The values in the following table are work function and mean nearest-neighbour distance for 8 films with (010) faces, all computed with PBEsol in GPAW 26.7.0.

<table>
<tr><th>crystal</th><th>crystal structure</th><th>film</th><th>work function (eV)</th><th>mean nearest-neighbour distance (Å)</th></tr>
<tr><td>TaW3Si8(010)</td><td>Cmmm</td><td>11.8 Å</td><td>4.5</td><td>2.55</td></tr>
<tr><td>Ga(010)</td><td>Cmce</td><td>3.8 Å</td><td>4.1</td><td>2.63</td></tr>
<tr><td>ZrHfCo4Si4(010)</td><td>C2/m</td><td>3.7 Å</td><td>4.7</td><td>2.31</td></tr>
<tr><td>TiB(010)</td><td>Pnma</td><td>4.6 Å</td><td>3.9</td><td>2.01</td></tr>
<tr><td>WMo4C5(010)</td><td>–</td><td>14 Å, Mo at the surface</td><td>4.3</td><td>2.14</td></tr>
<tr><td>YNi(010)</td><td>Pnma</td><td>8.1 Å</td><td>3.5</td><td>2.54</td></tr>
<tr><td>TiVSi4(010)</td><td>Amm2</td><td>3.5 Å</td><td>4.6</td><td>2.45</td></tr>
<tr><td>TiIrSi2(010)</td><td>P2_1/m</td><td>6.0 Å</td><td>4.7</td><td>2.41</td></tr>
</table>

In this table I see no clear relation between work function and mean nearest-neighbour distance.